**Exercise on crystals that contain hafnium: formation energy and mean nearest-neighbour distance**

For this exercise we calculated the formation energy and mean nearest-neighbour distance of 11 crystals that contain hafnium with PBEsol, using VASP 6.6.1, and collected the results in the table. The column with the mean atomic mass comes straight from the formula, not from the calculations.

| crystal | structure | formation energy (eV/atom) | mean atomic mass (u) | mean nearest-neighbour distance (Å) |
|---|---|---|---|---|
| ScHfCo4 | F-43m | -0.39 | 76.53 | 2.519 |
| Hf2TaNi2Si3 | Cm | -0.88 | 92.45 | 2.406 |
| Zr2HfNbO8 | R-3m | -3.27 | 48.49 | 2.162 |
| Hf3TiSi2Ge2 | Fmmm | -0.52 | 98.10 | 2.691 |
| Hf3S4 | C2/m | -1.57 | 94.82 | 2.527 |
| Hf3TiNb2N6 | P-3m1 | -1.73 | 71.10 | 2.198 |
| Hf2AlPt | Pmmm | -0.66 | 144.76 | 2.859 |
| SrHfSb2S2 | P4mm | -1.03 | 95.62 | 2.730 |
| LuY3Zr4Hf8 | P-6m2 | 0.07 | 139.66 | 3.125 |
| Sr2HfMoN4 | C2/m | -1.10 | 63.21 | 2.261 |
| Sc5HfFeSb2 | Amm2 | -0.56 | 78.07 | 2.777 |

The formation energy ranges from -3.27 eV/atom for Zr2HfNbO8 to 0.07 eV/atom for LuY3Zr4Hf8. In most cases, the crystal with the higher formation energy also has the larger mean nearest-neighbour distance.

Compare ScHfCo4 with Hf2AlPt. Although ScHfCo4 has the higher formation energy of the two (-0.39 eV/atom against -0.66 eV/atom), its mean nearest-neighbour distance of 2.519 Å is smaller than the 2.859 Å of Hf2AlPt. A second exception is Hf2TaNi2Si3 compared with Hf3S4: the formation energy of Hf2TaNi2Si3 is higher (-0.88 eV/atom against -1.57 eV/atom), yet its mean nearest-neighbour distance is smaller (2.406 Å against 2.527 Å). Whether all of these crystals can be made is not something these calculations can show, and some of them exist only on paper.